The table below lists formation energy, maximum atomic spin moment and density for 19 crystals of three elements. All values were calculated with PBEsol in VASP.

| crystal | formation energy (eV/atom) | max. spin moment of an atom (μB) | density (g/cm³) |
|---|---|---|---|
| NdAlO3 (R-3c) | -3.37 | 2.83 | 7.0 |
| Hf3VO8 (C222) | -3.28 | 0.97 | 7.6 |
| TaVO4 (Pmmm) | -2.60 | 1.60 | 7.5 |
| AlFeO3 (R3c) | -2.11 | 4.00 | 4.7 |
| VPO3 (R3m) | -1.84 | 1.68 | 3.5 |
| Mg2RuO4 (Cmce) | -1.77 | 1.37 | 4.7 |
| Na2FeO4 (Cmcm) | -1.38 | 1.25 | 2.9 |
| MnCuS2 (R-3m) | -0.41 | 1.98 | 4.8 |
| MnNi6Sn (P4/mmm) | -0.14 | 3.08 | 9.4 |
| ZnFe3C (Pm-3m) | -0.04 | 1.43 | 7.9 |
| Fe4CoNi3 (I4/mmm) | -0.02 | 2.48 | 8.9 |
| MnFe2Ni3 (P2/m) | -0.01 | 2.45 | 8.8 |
| CoNi6Pt (Pmm2) | -0.01 | 1.85 | 11.4 |
| FeCo6Pt (Cmcm) | 0.00 | 2.59 | 11.2 |
| MnCuPt (P3m1) | 0.03 | 3.29 | 13.0 |
| Ta4CoNi (P4/mmm) | 0.31 | 0.65 | 13.8 |
| Co2NiAg (P4/mmm) | 0.33 | 1.73 | 9.9 |
| AlCoAg (half-Heusler) | 0.51 | 1.22 | 6.5 |
| MnInCo (half-Heusler) | 0.79 | 3.43 | 7.3 |

- In this set, the density doesn't follow the maximum atomic spin moment in any clear direction.
- Split the table by whether the crystals contain manganese. The 5 that do average 2.85 μB in maximum atomic spin moment, the others 1.83 μB.
- The largest maximum atomic spin moment belongs to AlFeO3, with 4.00 μB. The smallest belongs to Ta4CoNi, with 0.65 μB.